The table below lists the net spin moment per atom and volume per atom of 11 crystals that contain silicon, which I calculated with PBE in VASP.

\begin{tabular}{lrrr}
\hline
crystal & structure & net moment per atom (μB) & volume per atom (Å³) \\
\hline
MnFeCoSi & F-43m & 1.00 & 10.97 \\
Fe3Si & Pm-3n & 1.60 & 11.43 \\
MnSi & P2\_13 & 0.49 & 11.52 \\
LiFe3Co3Si4 & R3m & 0.51 & 11.60 \\
VCrSi4 & P2 & 0.00 & 12.34 \\
LiFe3Co3SiGe3 & R3m & 0.54 & 12.35 \\
Cr4PtSi & Pccm & 0.00 & 13.20 \\
HfCr2Si2 & Pbcm & 0.18 & 13.95 \\
Hf3V4Fe3Si6 & P-62m & 0.40 & 14.47 \\
ScCrSi3 & Cmmm & 0.21 & 16.07 \\
Y2FeSi3 & P6\_3/mmc & 0.00 & 18.55 \\
\hline
\end{tabular}

The data show an inverse link between net spin moment per atom and volume per atom, although some crystals may not follow it. An example against the trend: Hf3V4Fe3Si6 has a larger net spin moment per atom than VCrSi4, 0.40 μB compared with 0.00 μB, and still a larger volume per atom, 14.47 Å³ compared with 12.34 Å³. A further counterexample is ScCrSi3 compared with Cr4PtSi. The net spin moment per atom of ScCrSi3 is larger (0.21 μB vs. 0.00 μB), while its volume per atom of 16.07 Å³ is larger than the 13.20 Å³ I computed for Cr4PtSi. Mean volume per atom: 11.64 Å³ for the 3 crystals that contain cobalt, 13.94 Å³ for the others.